## Calculated surface energy and mean nearest-neighbour distance for films that contain aluminium

We calculated surface energy and mean nearest-neighbour distance for 11 films that contain aluminium. All values come from PET-OMat-S calculations carried out in UPET.

```
crystal          crystal structure    film  surface energy (J/m²)  mean nearest-neighbour distance (Å)
AlRu(110)                CsCl type  10.6 Å                    2.1                                 2.59
MnAl(110)                   P4/mmm   7.7 Å                    1.8                                 2.59
Y2AlRe2Sb(010)                Amm2   4.2 Å                    1.5                                 2.70
AlPd(110)                CsCl type   4.4 Å                    1.1                                 2.61
Al6Co(110)                    Immm  11.3 Å                    0.9                                 2.63
Al3Ag(010)                    R-3m   7.2 Å                    0.8                                 2.74
Al2GaP3(11-20)                P3m1   7.7 Å                    0.8                                 2.35
Al2GaAs3(100)                I-4m2   8.0 Å                    0.7                                 2.46
AlGa(10-10)                   R-3m   5.0 Å                    0.6                                 2.65
Al4InSb5(11-20)                R3m   6.6 Å                    0.5                                 2.70
Al2BAs3(11-20)                P3m1   3.8 Å                    0.4                                 2.21
```

The surface energy and the mean nearest-neighbour distance vary largely independently of one another across the table. The largest mean nearest-neighbour distance in the table belongs to Al3Ag(010) (2.74 Å), the smallest to Al2BAs3(11-20) (2.21 Å).